Point defects in crystals that contain oxygen: defect formation energy and maximum shift of a host atom

Calculated here with MACE-MPA-0 in MACE: defect formation energy and maximum shift of a host atom of 10 point defects in crystals that contain oxygen, one row per crystal.

```
crystal,crystal structure,defect,defect formation energy (eV),max. shift of a host atom (Å)
MgZn4CdO6,P2/m,"Mg-on-Zn antisite (site 2 of 2), cell of 24 atoms",-2.8,0.031
Mg2SiGeO6,R3,"Si-on-Ge antisite, cell of 40 atoms",-2.8,0.109
ReTcO6,P4/mmm,"Re-on-Tc antisite, cell of 32 atoms",-1.3,0.023
Mg2SiO4,spinel,"H interstitial, cell of 29 atoms",1.5,0.255
InGaZnO4,R3m,"Zn-on-Ga antisite, cell of 28 atoms",1.8,0.115
ZrHf3O8,P-4m2,"Zr interstitial, cell of 49 atoms",2.6,0.309
SiGe2SnO8,P2,"O vacancy (next to 1 Ge, 1 Si and 1 Sn), cell of 23 atoms",4.1,0.468
Lu2O3,Ia-3,"O vacancy, cell of 39 atoms",5.2,0.219
ZrO2,C2/m,"O vacancy (site 4 of 4), cell of 35 atoms",6.1,0.126
Al3InO6,R3,"In interstitial, cell of 41 atoms",9.6,0.449
```

Mean defect formation energy: -1.4 eV for the 3 crystals that contain magnesium, 4.0 eV for all others. Sorting by defect formation energy roughly sorts by maximum shift of a host atom as well, with a higher defect formation energy usually meaning a larger maximum shift of a host atom. Not every pair follows the tendency. The defect formation energy of the O vacancy in ZrO2 is higher than that of the Zr interstitial in ZrHf3O8 (6.1 eV versus 2.6 eV), while its maximum shift of a host atom of 0.126 Å is smaller than the 0.309 Å of the Zr interstitial in ZrHf3O8. These are neutral defects, with energies given for exchange of atoms with the pure elements.